### Calculated band gap and ionisation energy of films that contain oxygen

This exercise uses calculated data for 9 films that contain oxygen. The table gives band gap and ionisation energy, obtained with HSE06@PBE in GPAW 26.7.0. The crystal structures were relaxed beforehand with PBEsol.

| crystal | crystal structure | film | band gap (eV) | ionisation energy (eV) |
|---|---|---|---|---|
| HfSiO4(100) | Pmn2_1 | 6.0 Å | 5.815 | 8.43 |
| MgGeO3(001) | C2/c | 7.6 Å | 3.680 | 7.94 |
| SnSiO4(100) | Pmn2_1 | 8.9 Å | 2.232 | 7.77 |
| Li2GeO3(100) | Cmc2_1 | 9.6 Å | 5.571 | 7.57 |
| Y2O3(0001) | P-3m1 | 17.3 Å | 5.942 | 7.53 |
| NbNO(100) | I4_1md | 7.8 Å | 2.915 | 7.17 |
| KLaHf2O6(100) | I-42m | 11.4 Å | 5.539 | 7.09 |
| ZrSiO4(100) | I-4m2 | 9.3 Å | 4.420 | 6.64 |
| ZrHfO4(100) | Pmmn | 5.4 Å | 4.323 | 5.84 |

Does the ionisation energy follow the band gap? For these crystals, no clear pattern emerges. For HfSiO4(100) the ionisation energy is 8.43 eV, the highest value in the table. For ZrHfO4(100) it is 5.84 eV, the lowest value.